# Comparing point defects in crystals that contain germanium by change in volume per atom, maximum gap near the Fermi level and distance to the site's neighbours

Below are 12 point defects in crystals that contain germanium with their change in volume per atom, maximum gap near the Fermi level and distance to the site's neighbours, as calculated in VASP with PBEsol.

| crystal | crystal structure | defect | change in volume (%) | max. gap near the Fermi level (eV) | mean distance to neighbours (Å) |
|---|---|---|---|---|---|
| Si5Ge | P2/m | 10% B | −7.43 | 0.22 | 2.075 |
| Ca3GeO | Imma | P-doped, cell of 30 atoms | −0.88 | 0.21 | 3.314 |
| PtGeO3 | Cc | 16.7% Ga | −0.37 | 0.43 | 2.007 |
| SiGe | zinc blende | Al-doped, cell of 32 atoms | 0.61 | 0.41 | 2.447 |
| ZrHfGe2O8 | I-4 | Ga-doped, cell of 24 atoms | 0.86 | 4.04 | 1.859 |
| SiGeSn2O8 | Cmmm | In-doped, cell of 24 atoms | 1.47 | 1.51 | 2.109 |
| MgGa2GeN4 | Pmm2 | In-doped, +2% biaxial strain in the (001) plane, cell of 32 atoms | 2.18 | 1.25 | 2.123 |
| SiGeN2O | P2_1 | 16.7% F | 2.58 | 1.84 | 2.042 |
| Si3Ge2SnN8 | Pm | Bi-doped, cell of 28 atoms | 3.20 | 0.78 | 2.152 |
| Ge2SiN4 | Cc | In-doped, cell of 28 atoms | 3.40 | 2.23 | 2.059 |
| Si3Ge3N8 | P-6 | 12.5% O | 3.65 | 2.26 | 1.936 |
| SiGe5N8 | Pm | 20% Ce | 6.09 | 1.30 | 2.236 |

On the whole, the maximum gap near the Fermi level and the change in volume per atom go up together: a larger maximum gap near the Fermi level tends to come with a larger change in volume per atom. The trend breaks for Ga-doped ZrHfGe2O8 and SiGe5N8 with 20% Ce. Ga-doped ZrHfGe2O8 has a maximum gap near the Fermi level of 4.04 eV and SiGe5N8 with 20% Ce one of 1.30 eV, yet the change in volume per atom is 0.86 % for Ga-doped ZrHfGe2O8 and 6.09 % for SiGe5N8 with 20% Ce, so smaller for Ga-doped ZrHfGe2O8. The change in volume per atom ranges from −7.43 % for Si5Ge with 10% B up to 6.09 % for SiGe5N8 with 20% Ce. Averaged over the 6 crystals that contain nitrogen, the change in volume per atom is 3.52 %. For the rest it is −0.96 %.